For each of 7 films with (0001) faces, the table gives the minimum direct gap and ionisation energy as calculated with r2SCAN in VASP. Before these calculations, I relaxed the crystal structures with PBEsol.

| crystal | crystal structure | film | minimum direct gap (eV) | ionisation energy (eV) |
|---|---|---|---|---|
| CO2(0001) | P3_121 | 4.6 Å | 6.257 | 9.7 |
| GeO2(0001) | P3_221 | 7.6 Å | 3.403 | 8.6 |
| In2O3(0001) | R-3c | 9.7 Å | 1.937 | 6.8 |
| GeSn(0001) | R-3m | 7.1 Å, H-capped | 0.386 | 4.7 |
| CaMg2Bi2(0001) | P-3m1 | 22.8 Å | 1.215 | 3.9 |
| Ba9Al2GaN9(0001) | – | 8 Å, Al at the surface | 1.027 | 2.9 |
| Na3Sb(0001) | P6_3/mmc | 14.2 Å | 1.044 | 2.9 |

Crystals with a larger minimum direct gap mostly have a higher ionisation energy as well. Na3Sb(0001) does not follow this: its minimum direct gap is larger than that of GeSn(0001) (1.044 eV against 0.386 eV), yet its ionisation energy is lower (2.9 eV against 4.7 eV). At the top of the minimum direct gap range is CO2(0001) with 6.257 eV, and at the bottom is GeSn(0001) with 0.386 eV.